The table lists the longitudinal speed of sound, shear modulus and Poisson's ratio of 18 elemental crystals, calculated with LDA in GPAW.

```
crystal  structure  longitudinal speed of sound (km/s)  shear modulus (GPa)  Poisson's ratio
Si             R-3                                8.17                66.59            0.200
Si            Ia-3                                8.21                63.69            0.220
Ir             fcc                                5.66               252.50            0.242
Fe             hcp                                8.15               216.57            0.245
Si            Cmcm                                8.19                47.27            0.263
Ge          I4/mmm                                4.79                37.33            0.265
Hf          P6/mmm                                3.82                63.88            0.280
Ti          P6/mmm                                6.50                61.72            0.295
Sc             fcc                                5.34                27.18            0.300
Al        P6_3/mmc                                6.63                30.32            0.338
Cu             fcc                                5.33                63.24            0.349
Cu             hcp                                5.28                61.38            0.351
Ag             fcc                                4.11                37.95            0.376
Al             hcp                                6.26                21.76            0.377
Nb           Fd-3m                                5.41                48.49            0.382
Pb             fcc                                2.42                12.85            0.387
Sn          I4/mmm                                3.17                13.69            0.394
V              bcc                                6.09                31.36            0.428
```

The shear modulus and the Poisson's ratio broadly run in opposite directions: crystals with a higher shear modulus generally have a lower Poisson's ratio. Nb and Sc run against this: Nb has the higher shear modulus (48.49 GPa against 27.18 GPa), yet its Poisson's ratio is higher, 0.382 against 0.300. The shear modulus of Ir is the highest in the table, at 252.50 GPa, and that of Pb the lowest, at 12.85 GPa. A similar shear modulus does not mean a similar Poisson's ratio. For Ge and Ag the shear modulus is 37.33 GPa and 37.95 GPa, but the Poisson's ratio is 0.265 and 0.376.